Volume per atom and density for a set of crystals of space group Pm-3m that contain phosphorus

The table below lists the calculated volume per atom and density of 10 crystals of space group Pm-3m that contain phosphorus, obtained with LDA in Quantum ESPRESSO 7.5. Mean atomic masses need no calculation of this kind, since they follow from the formula.

```
crystal  mean atomic mass (u)  volume per atom (Å³)  density (g/cm³)
Al4As3P                 45.46                17.252            4.375
YP6                     39.25                24.287            2.683
La4PTe3                121.18                30.559            6.585
Y4As3P                  76.42                22.723            5.585
P                       30.97                14.047            3.662
La4P3Te                 97.02                27.691            5.818
La4AsP3                 90.44                26.622            5.641
Al4AsP3                 34.47                16.193            3.535
La4As3P                101.42                27.489            6.127
Y4AsP3                  65.43                21.878            4.966
```

If the rows are compared pairwise, the one with the higher mean atomic mass usually also has the larger volume per atom. Against the tendency, Y4AsP3 combines a higher mean atomic mass than YP6 (65.43 u against 39.25 u) with a volume per atom that is smaller (21.878 Å³ against 24.287 Å³). Among the crystals, 4 contain lanthanum. Their mean volume per atom is 28.090 Å³, while that of the others is 19.397 Å³. At the top of the range stands La4PTe3, with a volume per atom of 30.559 Å³. At the bottom stands P, with 14.047 Å³.